For 6 crystals that contain silicon, the elastic constant C33 and minimum optical phonon frequency were computed with PET-OMat-S+D3(BJ) in UPET 0.3.1. The table shows them. For completeness: the mean atomic mass is derived from the formula alone.

```json
[
  {"crystal": "SiS2 (CdI2 type)", "C33 (GPa)": 42.0, "mean atomic mass (u)": 30.74, "min. optical phonon at Γ (cm⁻¹)": 229},
  {"crystal": "HfSi5N8 (I-4)", "C33 (GPa)": 255.5, "mean atomic mass (u)": 30.78, "min. optical phonon at Γ (cm⁻¹)": 67},
  {"crystal": "CdMoSiO6 (P312)", "C33 (GPa)": 148.6, "mean atomic mass (u)": 36.94, "min. optical phonon at Γ (cm⁻¹)": 95},
  {"crystal": "SiGeP2 (P3m1)", "C33 (GPa)": 36.4, "mean atomic mass (u)": 40.67, "min. optical phonon at Γ (cm⁻¹)": 74},
  {"crystal": "HfSiC2 (P-4m2)", "C33 (GPa)": 284.8, "mean atomic mass (u)": 57.65, "min. optical phonon at Γ (cm⁻¹)": 194},
  {"crystal": "Si3Ge6Sn5 (R3m)", "C33 (GPa)": 111.7, "mean atomic mass (u)": 79.54, "min. optical phonon at Γ (cm⁻¹)": 28}
]
```

Sorting by elastic constant C33 does not sort the mean atomic mass in any recognizable way. HfSiC2 has the highest elastic constant C33 in the table (284.8 GPa). The lowest elastic constant C33 belongs to SiGeP2 (36.4 GPa).